# Point defects in crystals that contain selenium compared by maximum atomic spin moment and gap between filled and empty levels

For 8 point defects in crystals that contain selenium, the maximum atomic spin moment and gap between filled and empty levels were calculated with PBE in GPAW. The results are listed in the table below. Structural relaxation preceded the calculations and was done with r2SCAN.

| crystal | crystal structure | defect | max. spin moment of an atom (μB) | gap between filled and empty levels (eV) |
|---|---|---|---|---|
| Mg3Te2Se | I-4m2 | 16.7% Mn | 4.165 | 1.7 |
| Sc2MnSe4 | spinel | Sc vacancy, cell of 27 atoms | 4.040 | 0.0 |
| RbLiSe | P4/nmm | Pt-doped, cell of 24 atoms | 0.484 | 0.0 |
| Mg3Se2S | I-4m2 | 10% Sb | 0.256 | 0.3 |
| Ga6Se5S | – | As-doped, sheet, cell of 36 atoms | 0.173 | 0.1 |
| ZnBeSe2 | R3m | H interstitial, cell of 29 atoms | 0.154 | 0.6 |
| WTeSe | – | P-doped, sheet, cell of 36 atoms | 0.141 | 0.2 |
| Sn2SeS3 | Imm2 | S vacancy (site 1 of 3), cell of 23 atoms | 0.004 | 0.0 |

Knowing the maximum atomic spin moment of a crystal in this table does not allow a useful estimate of its gap between filled and empty levels.